**Table of films that contain germanium with ionisation energy, surface energy and band gap**

The following table holds ionisation energy, surface energy and band gap of 18 films that contain germanium, as computed with PBE in GPAW.

| crystal | crystal structure | film | ionisation energy (eV) | surface energy (J/m²) | band gap (eV) |
|---|---|---|---|---|---|
| ZnGeN2(010) | Pna2_1 | 16.2 Å | 5.98 | 1.59 | 1.551 |
| Al4GeO8(001) | C2/m | 7.6 Å | 6.59 | 1.27 | 1.698 |
| GeSnO4(001) | P2_1/c | 9.9 Å | 7.55 | 1.21 | 0.698 |
| MgGeN2(11-20) | P3m1 | 6.5 Å | 5.08 | 1.09 | 0.995 |
| Si5Ge2C(100) | I-4 | 5.3 Å | 4.87 | 1.02 | 0.623 |
| Si4GeC3(010) | Cm | 8.1 Å | 4.77 | 0.89 | 0.539 |
| SiGeO4(010) | P2_1/c | 6.6 Å | 8.46 | 0.85 | 2.863 |
| CaGaGeH(11-20) | P3m1 | 8.3 Å | 4.15 | 0.71 | 0.649 |
| Si3Ge4C(11-20) | P3m1 | 9.5 Å | 4.72 | 0.68 | 0.268 |
| Ge5C(100) | Imm2 | 3.8 Å | 4.78 | 0.63 | 0.741 |
| Si3Ge4Sn2C(010) | Cm | 3.9 Å | 4.90 | 0.55 | 0.663 |
| Ge2Sn2C(010) | Cm | 3.9 Å | 4.51 | 0.38 | 0.574 |
| TiGeO4(100) | Cmmm | 6.5 Å | 7.77 | 0.33 | 2.435 |
| Ge4Se5S3(100) | C2 | 10.2 Å | 5.65 | 0.28 | 1.315 |
| GeSnTeSe(11-20) | R3m | 19.1 Å | 4.64 | 0.27 | 0.509 |
| Ge2Sn2Te3Se(010) | Cm | 10.8 Å | 4.69 | 0.25 | 0.607 |
| GeSn2Te2Se(010) | P2_1/m | 8.7 Å | 4.58 | 0.17 | 0.590 |
| Ge2SnTeSe2(11-20) | P3m1 | 4.1 Å | 4.90 | 0.16 | 1.016 |

Among these crystals, SiGeO4(010) shows the highest ionisation energy (8.46 eV), while CaGaGeH(11-20) shows the lowest (4.15 eV). We see a general tendency for a higher ionisation energy to go with a larger band gap. Not every pair follows the pattern. For Si4GeC3(010) and CaGaGeH(11-20), the ionisation energies are 4.77 eV and 4.15 eV, so Si4GeC3(010) has the higher ionisation energy, yet the band gaps are 0.539 eV and 0.649 eV, and the band gap of Si4GeC3(010) is the smaller one. We split the table: 4 crystals contain oxygen and average 7.59 eV for the ionisation energy, the remaining ones 4.87 eV.